Formation energy, minimum direct gap, effective electron mass and effective hole mass across crystals that contain lead, calculated values

This memo covers 11 crystals that contain lead. For each one the table gives the formation energy, minimum direct gap, effective electron mass and effective hole mass, calculated with PBEsol in VASP 6.6.1.

| crystal | structure | formation energy (eV/atom) | minimum direct gap (eV) | electron mass (mₑ) | hole mass (mₑ) |
|---|---|---|---|---|---|
| CaHf2PbO6 | Amm2 | -3.048 | 3.3 | 0.75 | 0.607 |
| ZrAl2PbO6 | R32 | -2.665 | 2.8 | 1.29 | 1.232 |
| K2CdPbCl6 | P4/mmm | -1.422 | 2.3 | 0.39 | 0.230 |
| ScTaPb2O6 | C2/m | -2.459 | 2.3 | 0.30 | 0.704 |
| SiPb6O8 | F-43m | -1.499 | 2.3 | 0.43 | 2.102 |
| Pb4Te2SeS | R3m | -0.281 | 1.2 | 0.66 | 0.581 |
| SrPbO2 | Pma2 | -1.975 | 1.1 | 0.23 | 0.290 |
| Si3PbC4 | Pmm2 | 0.260 | 1.1 | 0.30 | 0.684 |
| Sc2Pb2Te5 | Cm | -0.757 | 0.9 | 0.68 | 0.267 |
| K2SnPbIBr5 | Pmmm | -1.218 | 0.6 | 0.13 | 0.070 |
| Mg4PbS5 | I4/mmm | -1.204 | 0.6 | 0.47 | 0.102 |

Effective hole mass and minimum direct gap broadly move together. Most crystals with a larger effective hole mass also have a larger minimum direct gap. I find that Si3PbC4 and K2CdPbCl6 break the tendency. Si3PbC4 has the larger effective hole mass (0.684 mₑ to 0.230 mₑ), while its minimum direct gap, 1.1 eV, is smaller than that of K2CdPbCl6, 2.3 eV. SiPb6O8 and CaHf2PbO6 do not follow the tendency either. With 2.102 mₑ against 0.607 mₑ, SiPb6O8 has the larger effective hole mass, but its minimum direct gap is smaller, at 2.3 eV compared with 3.3 eV for CaHf2PbO6.